# Calculated band gap, density of states near the Fermi level and surface energy of films that contain lead

Calculated values of band gap, density of states near the Fermi level and surface energy for 12 films that contain lead are collected in the table. All calculations used PBE and were run in Quantum ESPRESSO.

```
crystal,crystal structure,film,band gap (eV),DOS within 0.2 eV of the Fermi level (states/eV per atom),surface energy (J/m²)
GePb2(100),I-4m2,7.0 Å,0.00,0.265,0.323
SrPb(010),Cmcm,12.4 Å,0.00,0.420,0.306
PtRhPb4(110),Cmme,10.1 Å,0.00,0.706,0.507
Ge5Pb(110),C2/m,8.0 Å,0.00,0.300,0.598
MnCoPb(11-20),P6_3/mmc,6.7 Å,0.00,1.143,0.908
Ge2SnPb(11-20),P3m1,6.7 Å,0.00,0.497,0.477
LiCuPb(11-20),P6_3/mmc,9.3 Å,0.00,0.479,0.629
Sr2Ag2PbAs(11-20),P-6m2,9.4 Å,0.00,0.678,0.610
AuSn2Pb2(100),Aea2,13.9 Å,0.00,0.500,0.402
CaMn2Pb2(100),I4/mmm,4.5 Å,0.00,0.736,0.609
BaPb(010),Cmcm,6.5 Å,0.00,0.281,0.233
GaIr2Pb(11-20),P-6m2,3.9 Å,0.00,0.849,0.804
```

The lowest surface energy, 0.233 J/m², belongs to BaPb(010), and the highest, 0.908 J/m², to MnCoPb(11-20). Crystals with a higher surface energy tend to have a higher density of states near the Fermi level as well. One departure from this trend concerns LiCuPb(11-20) and PtRhPb4(110). Although the surface energy of LiCuPb(11-20) is higher (0.629 J/m² versus 0.507 J/m²), its density of states near the Fermi level is lower (0.479 states/eV per atom versus 0.706 states/eV per atom). Although the surface energy is almost equal for the two crystals (0.598 J/m² for Ge5Pb(110), 0.609 J/m² for CaMn2Pb2(100)), they differ clearly in density of states near the Fermi level (0.300 states/eV per atom against 0.736 states/eV per atom).